Values of density, lattice parameter a and minimum direct gap for 6 crystals of space group I-4m2 follow. They were calculated with SG4 in VASP 6.6.1. The mean atomic mass requires no calculation, only the formula.

```
crystal      density (g/cm³)  a (Å)  minimum direct gap (eV)  mean atomic mass (u)
HfTiO4                  6.39   3.88                     2.52                 48.39
TiSnO4                  5.03   3.85                     2.71                 38.43
ZrTiO4                  4.40   3.89                     2.53                 33.85
Al4GaSb2As3             4.29   4.15                     0.58                 64.59
Al4GaAs3N2              4.20   3.70                     1.03                 43.04
Al4GaAs3P2              3.55   3.95                     1.37                 46.44
```

Crystals with a larger minimum direct gap mostly have a lower mean atomic mass. HfTiO4 is an exception: its minimum direct gap is larger than that of Al4GaAs3N2 (2.52 eV against 1.03 eV), yet its mean atomic mass is higher (48.39 u against 43.04 u). For HfTiO4 the minimum direct gap is 2.52 eV and the mean atomic mass 48.39 u, for ZrTiO4 they are 2.53 eV and 33.85 u. Similar minimum direct gap, clearly different mean atomic mass.